# Calculated change in volume per atom, distance to the site's neighbours and density of states near the Fermi level of point defects in crystals that contain barium

We calculate the change in volume per atom, distance to the site's neighbours and density of states near the Fermi level of 8 point defects in crystals that contain barium with PBEsol, using GPAW, and collect the results in the table below.

```
crystal    crystal structure                      defect  change in volume (%)  mean distance to neighbours (Å)  DOS within 0.4 eV of the Fermi level (states/eV per atom)
Ba3SrSi8                C2/m  In-doped, cell of 36 atoms                   1.6                            2.565                                                       0.35
Ba                       bcc  Cs-doped, cell of 32 atoms                   1.0                            4.297                                                       1.41
BaGe5                   Imma                       5% As                   0.5                            2.653                                                       0.30
BaPtSi3                 I4mm  Cs-doped, cell of 25 atoms                   0.8                            3.377                                                       0.33
BaAl4                 I4/mmm   K-doped, cell of 25 atoms                  -0.5                            3.529                                                       0.28
BaAlSi                 P-6m2                    12.5% Ga                   1.1                            2.499                                                       0.54
BaAl9Fe2              P6/mmm                      25% Cu                   0.7                            2.521                                                       0.33
BaSrNb2O6             P4/mmm                     16.7% N                   0.2                            1.999                                                       0.19
```

The density of states near the Fermi level is highest for Cs-doped Ba, at 1.41 states/eV per atom, and lowest for BaSrNb2O6 with 16.7% N, at 0.19 states/eV per atom. The density of states near the Fermi level and the change in volume per atom tend to move together: where the density of states near the Fermi level is higher, the change in volume per atom is usually larger too. Cs-doped Ba departs from this tendency. Its density of states near the Fermi level is higher than that of In-doped Ba3SrSi8 (1.41 states/eV per atom against 0.35 states/eV per atom), but its change in volume per atom is smaller (1.0 % against 1.6 %).